This brief covers 17 point defects in crystals that contain nitrogen. For each, it gives defect formation energy, maximum shift of a host atom and outward shift of the neighbours. The values come from PET-MAD-S 1.6 calculations run in UPET.

| crystal | crystal structure | defect | defect formation energy (eV) | max. shift of a host atom (Å) | mean outward shift of neighbours (Å) |
|---|---|---|---|---|---|
| WMoN2 | P6_3/mmc | Mo-on-W antisite, cell of 32 atoms | -0.59 | 0.012 | 0.0 |
| Nb5C2N3 | P-6m2 | N-on-C antisite, cell of 40 atoms | -2.23 | 0.020 | 0.0 |
| Ti2NbMoN4 | P-3m1 | Mo-on-Nb antisite, cell of 32 atoms | 0.91 | 0.028 | 0.0 |
| Hf4TiCN4 | R3m | C-on-N antisite (site 3 of 4), cell of 30 atoms | 1.20 | 0.030 | 0.0 |
| Zr2CN | P4/nmm | C-on-N antisite, cell of 32 atoms | 1.69 | 0.033 | 0.0 |
| Hf4CN3 | Pm-3m | C-on-N antisite, cell of 32 atoms | 1.25 | 0.036 | 0.0 |
| NbMoCN | P3m1 | Mo-on-Nb antisite, cell of 36 atoms | 1.43 | 0.036 | 0.0 |
| ZrMoN2 | P-6m2 | Mo-on-Zr antisite, cell of 36 atoms | 1.81 | 0.045 | 0.0 |
| ZrTaCN | R3m | N vacancy, cell of 27 atoms | 2.41 | 0.055 | 0.0 |
| HfTiMo2N2 | Pm | Mo-on-Hf antisite, cell of 24 atoms | 1.61 | 0.063 | 0.0 |
| Zr2Hf2C3N | R3m | C vacancy (next to 3 Hf and 3 Zr), cell of 31 atoms | 1.81 | 0.080 | 0.1 |
| ScN | rock salt | Sc vacancy, cell of 31 atoms | 4.32 | 0.116 | 0.1 |
| ZrHfTiN3 | I4mm | Zr vacancy, cell of 29 atoms | 2.77 | 0.126 | 0.1 |
| ZrHf2TiC2N2 | P4/mmm | Ti vacancy, cell of 31 atoms | 4.32 | 0.145 | 0.1 |
| Hf2Ti2NbN5 | Cm | Ti vacancy (site 2 of 2), cell of 29 atoms | 2.28 | 0.155 | 0.1 |
| Nb2CN | Pmm2 | Nb vacancy (next to 4 C and 2 N), cell of 31 atoms | 5.12 | 0.180 | 0.1 |
| GaB5PN5 | P3m1 | P vacancy, cell of 47 atoms | 1.37 | 0.340 | -0.1 |

The maximum shift of a host atom and the defect formation energy tend to rise together. Crystals with a larger maximum shift of a host atom mostly have a higher defect formation energy. The P vacancy in GaB5PN5 goes against this trend. Its maximum shift of a host atom is larger than that of the N vacancy in ZrTaCN, 0.340 Å against 0.055 Å. Yet its defect formation energy is lower, 1.37 eV against 2.41 eV. The Nb vacancy in Nb2CN has the highest defect formation energy in the table: 5.12 eV. The N-on-C antisite in Nb5C2N3 has the lowest: -2.23 eV. All defects are in the neutral state. Energies are given for exchange of atoms with the pure elements.